## Results for crystals of space group C2/m that contain sulfur: volume per atom, band gap, formation energy and density

In this table you will find 8 crystals of space group C2/m that contain sulfur. I computed their volume per atom, band gap, formation energy and density with PBE, running GPAW.

```
crystal    volume per atom (Å³)  band gap (eV)  formation energy (eV/atom)  density (g/cm³)
Zr2HfSnS8                  24.0            0.0                      -1.229             4.24
V2NiS4                     14.9            0.0                      -0.811             4.61
TiW2SnS8                   21.2            0.0                      -0.665             5.16
Pb6Se5S                    29.4            0.4                      -0.556             7.85
CdSbS2Br                   25.8            1.5                      -0.551             4.87
Pb5TeS4                    28.5            0.5                      -0.499             7.52
Cd2SeS                     22.3            0.2                      -0.496             6.26
BiS2                       25.6            1.1                      -0.277             5.91
```

The formation energy hardly separates Pb6Se5S from CdSbS2Br, at -0.556 eV/atom and -0.551 eV/atom, while the band gap does, at 0.4 eV and 1.5 eV. On the whole, crystals with a higher formation energy also have a larger band gap, though the rule is not strict. Not every pair fits. For Cd2SeS and CdSbS2Br the formation energy is -0.496 eV/atom and -0.551 eV/atom, the band gap 0.2 eV and 1.5 eV, so Cd2SeS has the smaller band gap in spite of its higher formation energy. PBE usually gives volumes slightly larger than measured, and so densities slightly too low.